For 8 crystals of space group Imm2 that contain sulfur, we calculated the volume per atom, band gap and formation energy. The calculations used LDA and were carried out in CP2K.

```
crystal     volume per atom (Å³)  band gap (eV)  formation energy (eV/atom)
Zn5TeSeS3                  20.90          1.090                      -0.752
ZnCd4Se2S3                 24.26          0.584                      -0.647
Cd5TeSeS3                  26.69          0.354                      -0.563
Sn5Te2Se2S                 27.23          0.000                      -0.312
Hg5Te4S                    31.87          0.000                      -0.158
SnPb2SeS2                  24.87          0.000                      -0.530
VMo3S8                     16.59          0.000                      -1.115
Hg5TeSeS3                  27.13          0.000                      -0.218
```

At the top of the volume per atom scale sits Hg5Te4S, with 31.87 Å³. At the bottom sits VMo3S8, with 16.59 Å³. The formation energy and the volume per atom mostly move together. A higher formation energy usually comes with a larger volume per atom.

SnPb2SeS2 and Cd5TeSeS3 go against this tendency. SnPb2SeS2 has the higher formation energy, -0.530 eV/atom against -0.563 eV/atom. Yet its volume per atom is smaller, 24.87 Å³ against 26.69 Å³. Split the table in two. The 5 crystals that contain tellurium average 26.76 Å³ in volume per atom, and the remaining ones average 21.91 Å³. The series Zn5TeSeS3 20.90 Å³, Cd5TeSeS3 26.69 Å³, Hg5TeSeS3 27.13 Å³ swaps one element for the next one down its group. Each swap raises the volume per atom.